Survey of longitudinal speed of sound, transverse speed of sound and maximum zone-centre phonon frequency without LO shift in crystals that contain strontium

For 10 crystals that contain strontium, the longitudinal speed of sound, transverse speed of sound and maximum zone-centre phonon frequency without LO shift were calculated with MACE-MPA-0 in MACE 0.3.16. The results follow.

```
crystal              longitudinal speed of sound (km/s)  transverse speed of sound (km/s)  max. phonon at Γ, no LO shift (cm⁻¹)
SrLi8CdB4O12 (P2/m)                               6.241                              3.25                                1307.1
Sr2ScTaO6 (P4/mmm)                                6.705                              3.83                                 785.9
SrHf2PbO6 (P4/mmm)                                5.760                              3.22                                 768.8
Sr2RuSnO6 (Fm-3m)                                 6.241                              3.38                                 765.9
SrSn2PbO6 (Fm-3m)                                 5.637                              3.24                                 736.9
Sr2TaRuO6 (P4/mmm)                                5.977                              3.09                                 656.8
KSrNb2O6 (P4/mmm)                                 7.393                              4.10                                 624.6
BaSrCuO3 (C2/m)                                   5.113                              2.85                                 481.1
Sr3Cu2O5 (Immm)                                   5.741                              3.25                                 475.6
Ba2SrSi6 (C2/m)                                   4.918                              2.77                                 355.9
```

Crystals with a higher transverse speed of sound tend to have a higher longitudinal speed of sound as well. Compare SrSn2PbO6 and Sr2TaRuO6. The transverse speed of sound is higher for SrSn2PbO6 (3.24 km/s) than for Sr2TaRuO6 (3.09 km/s), while the longitudinal speed of sound is lower for SrSn2PbO6 (5.637 km/s) than for Sr2TaRuO6 (5.977 km/s).